Crystals that contain sodium: formation energy, density, band gap and mean nearest-neighbour distance

Each row holds one of 7 crystals that contain sodium. The columns give the formation energy, density, band gap and mean nearest-neighbour distance, calculated with PBEsol in VASP.

| crystal | formation energy (eV/atom) | density (g/cm³) | band gap (eV) | mean nearest-neighbour distance (Å) |
|---|---|---|---|---|
| Na3Bi (Fm-3m) | −0.3746 | 4.222 | 0.00 | 3.29 |
| Ba2Na3SrP3 (Amm2) | −0.7905 | 3.613 | 0.96 | 3.04 |
| NaMgCuTe2 (P-4m2) | −0.4311 | 4.473 | 1.01 | 2.81 |
| KNa3Ag8S6 (Cm) | −0.4355 | 5.296 | 0.00 | 2.59 |
| Na2AgPdF6 (Fm-3m) | −1.7132 | 4.066 | 0.00 | 2.25 |
| NaMo2O4 (I4_1/amd) | −1.6862 | 5.752 | 0.00 | 2.09 |
| NaAgPtH4 (I-4m2) | −0.1263 | 7.001 | 0.00 | 1.86 |

The largest value of the mean nearest-neighbour distance is 3.29 Å, for Na3Bi. The smallest is 1.86 Å, for NaAgPtH4. The mean nearest-neighbour distance mostly falls as the density rises. Crystals with a higher density usually show a smaller mean nearest-neighbour distance. NaMgCuTe2 and Na2AgPdF6 go against this tendency. NaMgCuTe2 has the higher density of the two (4.473 g/cm³ against 4.066 g/cm³). Yet its mean nearest-neighbour distance is larger (2.81 Å against 2.25 Å).